The table lists minimum direct gap, ionisation energy and electron affinity for 7 films with (10-10) faces, all calculated with RPBE in SIESTA. The crystal structures were relaxed beforehand with another method, PBE.

```
crystal,crystal structure,film,minimum direct gap (eV),ionisation energy (eV),electron affinity (eV)
Ca2PbF6(10-10),P-3m1,10.4 Å,4.8,6.4,1.6
BN(10-10),wurtzite,13.3 Å,4.7,6.4,2.5
MgCdSe2(10-10),P6_3mc,7.5 Å,1.6,5.7,4.1
Mg3Cd3Te2SeS3(10-10),P31m,6.5 Å,2.4,5.7,3.3
BP(10-10),wurtzite,8.3 Å,1.9,5.1,4.3
InN(10-10),wurtzite,12.4 Å,0.4,4.9,4.5
TlBiTe2(10-10),R-3m,6.6 Å,0.2,4.2,4.0
```

The minimum direct gap and the ionisation energy tend to rise together: a crystal whose minimum direct gap is larger usually has a higher ionisation energy. BP(10-10) runs against this: its minimum direct gap is larger than that of MgCdSe2(10-10) (1.9 eV against 1.6 eV), yet its ionisation energy, 5.1 eV, is lower than the 5.7 eV of MgCdSe2(10-10). The minimum direct gap is largest for Ca2PbF6(10-10) (4.8 eV) and smallest for TlBiTe2(10-10) (0.2 eV).